# Crystals that contain oxygen: band gap and mean nearest-neighbour distance

For 8 crystals that contain oxygen, the band gap and mean nearest-neighbour distance were calculated with PBE in CP2K. The results are listed in the table below.

\begin{tabular}{lrrr}
\hline
crystal & structure & band gap (eV) & mean nearest-neighbour distance (Å) \\
\hline
Ga2Cd3O6 & R3m & 0.000 & 2.101 \\
LiInO & P4/mmm & 0.000 & 2.190 \\
LaNbO4 & P-4m2 & 1.324 & 2.169 \\
Hf2Ti3O10 & R-3m & 1.491 & 2.080 \\
Ti3Bi4O12 & C2/m & 1.742 & 2.015 \\
ScInO3 & R3m & 2.082 & 2.105 \\
BaTi2SnO6 & Amm2 & 2.224 & 1.997 \\
La2YAl3O9 & Cmmm & 3.117 & 2.038 \\
\hline
\end{tabular}

Ga2Cd3O6 and ScInO3 have nearly the same mean nearest-neighbour distance (2.101 Å and 2.105 Å) but clearly different band gaps (0.000 eV and 2.082 eV). Sorted by mean nearest-neighbour distance, the crystals fall roughly into the reverse order by band gap. A larger mean nearest-neighbour distance usually comes with a smaller band gap. The tendency does not hold for ScInO3 and Hf2Ti3O10. The mean nearest-neighbour distance of ScInO3, 2.105 Å, is larger than that of Hf2Ti3O10, 2.080 Å, but its band gap, 2.082 eV, is larger than the 1.491 eV of Hf2Ti3O10.